## Maximum atomic spin moment and gap between filled and empty levels: results for point defects in crystals that contain nitrogen

Below are 8 point defects in crystals that contain nitrogen with their maximum atomic spin moment and gap between filled and empty levels. We computed them with WC, using SIESTA. All crystal structures had been relaxed with PBEsol before these calculations.

<table>
<tr><th>crystal</th><th>crystal structure</th><th>defect</th><th>max. spin moment of an atom (μB)</th><th>gap between filled and empty levels (eV)</th></tr>
<tr><td>Li2SnN2</td><td>P-3m1</td><td>Sn vacancy, cell of 29 atoms</td><td>0.6</td><td>0.0</td></tr>
<tr><td>InAlN2</td><td>P3m1</td><td>N interstitial, cell of 37 atoms</td><td>0.4</td><td>0.5</td></tr>
<tr><td>Si2N2O</td><td>Cmc2_1</td><td>Si vacancy, cell of 29 atoms</td><td>0.8</td><td>0.1</td></tr>
<tr><td>CaCN2</td><td>R-3m</td><td>C vacancy, −0.5% biaxial strain in the (0001) plane, cell of 31 atoms</td><td>0.8</td><td>0.9</td></tr>
<tr><td>Hf3Si3N8</td><td>R3</td><td>N vacancy (next to 1 Si), cell of 27 atoms</td><td>0.3</td><td>0.4</td></tr>
<tr><td>Ge3N4</td><td>P6_3/m</td><td>Ge vacancy, cell of 27 atoms</td><td>0.9</td><td>0.0</td></tr>
<tr><td>GaInB2N4</td><td>I-4</td><td>B vacancy (site 2 of 2), cell of 31 atoms</td><td>0.5</td><td>0.4</td></tr>
<tr><td>Al2PN</td><td>R3m</td><td>P vacancy, cell of 27 atoms</td><td>0.4</td><td>0.0</td></tr>
</table>

Knowing the maximum atomic spin moment of a crystal here does not tell much about its gap between filled and empty levels.